# Point defects in crystals that contain gallium: distance to the site's neighbours and substitution energy

The 12 point defects in crystals that contain gallium in the table below are compared by their distance to the site's neighbours and substitution energy, which were computed with MACE at the MACE-MPA-0+D3(BJ) level.

```
crystal	crystal structure	defect	mean distance to neighbours (Å)	substitution energy (eV)
GaInSeS	P3m1	Br-doped, cell of 32 atoms	2.79	-0.1
K2NaGaAs2	C2/c	Ti-doped, cell of 24 atoms	2.51	-0.6
Ga2CdSe4	I-4	Bi-doped, cell of 35 atoms	2.83	1.2
Ga3InSe4	P3m1	Si-doped, cell of 32 atoms	2.39	0.4
Ga3InSe3S	P3m1	Ge-doped, cell of 32 atoms	2.53	1.0
Al2GaInO6	R3	Pb-doped, cell of 40 atoms	2.22	6.7
AlGa3As2P2	Cm	Pb-doped, cell of 32 atoms	2.65	2.1
GaSe	–	Si-doped, sheet, cell of 36 atoms	2.38	0.8
GaCuSe2	I-42d	Sn-doped, cell of 32 atoms	2.62	1.0
GaIn3O6	R3	Zn-doped, cell of 40 atoms	2.14	2.0
GaIn2Se3	P1	Cd-doped, cell of 36 atoms	2.70	0.7
Ga4In2AsP5	Cm	Hg-doped, cell of 24 atoms	2.52	0.8
```

For these crystals, the distance to the site's neighbours and the substitution energy vary without any clear connection to each other. Of all the crystals in the table, Pb-doped Al2GaInO6 has the highest substitution energy at 6.7 eV, while Ti-doped K2NaGaAs2 has the lowest substitution energy at −0.6 eV.

It is assumed that the defects are neutral, and the energies correspond to exchanging atoms with the pure elements.